The following table contains calculated values of band gap and effective hole mass for 13 crystals of space group P3m1. The calculations were carried out in VASP 6.6.1 with r2SCAN.

| crystal | band gap (eV) | hole mass (mₑ) |
|---|---|---|
| Cd4Hg2Se3S3 | 0.4 | 0.2 |
| Al2GaB3As6 | 0.4 | 0.3 |
| Cd5Hg3SeS7 | 0.4 | 0.2 |
| Mg3Hg3SeS5 | 0.5 | 0.3 |
| HgPbSe2 | 0.6 | 0.6 |
| ZnPb2Te2Se | 0.7 | 0.7 |
| Zn5HgSe2S4 | 1.2 | 0.5 |
| Zn2CdS3 | 1.9 | 0.6 |
| YGa2BN4 | 2.1 | 0.8 |
| MgZnCdS3 | 2.3 | 0.5 |
| AlGaB2N4 | 4.1 | 0.8 |
| Al5BN6 | 4.7 | 0.8 |
| Mg4TiSiO8 | 5.0 | 3.0 |

A mean band gap of 0.6 eV is found for the 6 crystals that contain selenium, and one of 2.9 eV for all the others. When the crystals are compared in pairs, the one with the larger effective hole mass usually also has the larger band gap. An exception to this tendency is formed by ZnPb2Te2Se and MgZnCdS3. The effective hole mass of ZnPb2Te2Se is larger (0.7 mₑ against 0.5 mₑ), yet its band gap (0.7 eV) is smaller than that of MgZnCdS3 (2.3 eV). A second case of this kind is given by HgPbSe2 and Zn5HgSe2S4. The effective hole mass is 0.6 mₑ for HgPbSe2 and 0.5 mₑ for Zn5HgSe2S4, so it is larger for HgPbSe2. The band gap, however, is 0.6 eV for HgPbSe2 and 1.2 eV for Zn5HgSe2S4, which means that it is smaller for HgPbSe2.